**Band gaps for a set of crystals that contain tungsten**

Calculations with HSE03, carried out in VASP 6.6.1, provide the band gaps of the 9 crystals that contain tungsten listed in the table below. The crystal structures used in these calculations had previously been relaxed with r2SCAN. The mean atomic mass listed in the table is not a result of the calculations but follows directly from the chemical formula.

```
crystal	mean atomic mass (u)	band gap (eV)
Ca3WO6 (R-3)	40.01	4.4
Mg3WO6 (R-3)	35.27	4.3
Sr3WO6 (R-3)	54.27	4.3
Ba3WO6 (R-3)	69.18	4.1
InAgW2O8 (P2/c)	59.86	3.0
GaInCu2W4O16 (C2)	54.29	1.4
ZrWSn2S8 (C2/m)	64.08	0.0
ZrHf2W3N6 (P3)	90.31	0.0
ZrWSn2Se8 (C2/m)	95.35	0.0
```

In the sequence Mg3WO6 4.3 eV, Ca3WO6 4.4 eV, Sr3WO6 4.3 eV, Ba3WO6 4.1 eV, where only one element changes down a group, the band gap rises at some steps and falls at others. A tendency can be observed for the mean atomic mass to be lower in crystals whose band gap is larger, though not without exceptions.

The tendency does not hold for Ba3WO6 and GaInCu2W4O16. The band gap is 4.1 eV for Ba3WO6 and 1.4 eV for GaInCu2W4O16, but the mean atomic mass of Ba3WO6, 69.18 u, is higher than the 54.29 u of GaInCu2W4O16. A mean band gap of 3.6 eV is found for the 6 crystals that contain oxygen, compared with 0.0 eV for the rest of the table.